## Calculated density and formation energy for crystals that contain tungsten

Calculations with PBEsol in VASP were carried out for 12 crystals that contain tungsten, and the resulting density and formation energy are collected in the table.

| crystal | structure | density (g/cm³) | formation energy (eV/atom) |
|---|---|---|---|
| Re7W | Pmmm | 20.896 | 0.1005 |
| W2SiGeO8 | Pmmm | 8.173 | -2.0134 |
| WTeO6 | P6/mmm | 5.726 | -1.5362 |
| MnCo2Ni2W5 | P4/mmm | 15.446 | 0.2070 |
| TaWSi4 | P4/nmm | 9.519 | -0.4795 |
| WMoO6 | P4cc | 5.792 | -2.1072 |
| WMo2N3 | Cm | 11.731 | -0.5636 |
| WPb3S6 | Fm-3m | 6.641 | -0.0750 |
| WC | wurtzite | 13.125 | 0.4801 |
| Ta2W4Mo | R-3m | 17.555 | -0.1211 |
| La4CrWO12 | Amm2 | 5.700 | -2.9202 |
| TaCo4W | P-6m2 | 13.986 | -0.1501 |

Where a crystal has a higher formation energy than another, its density is in most cases higher as well. Exceptions exist, such as WPb3S6 compared with WMo2N3. The formation energy of WPb3S6 (-0.0750 eV/atom) is higher than that of WMo2N3 (-0.5636 eV/atom), but its density (6.641 g/cm³) is lower than 11.731 g/cm³. When only the 4 crystals that contain oxygen are considered, the mean formation energy is -2.1442 eV/atom. The rest average -0.0752 eV/atom. Of all entries, WC has the highest formation energy, at 0.4801 eV/atom, while La4CrWO12 has the lowest formation energy, at -2.9202 eV/atom.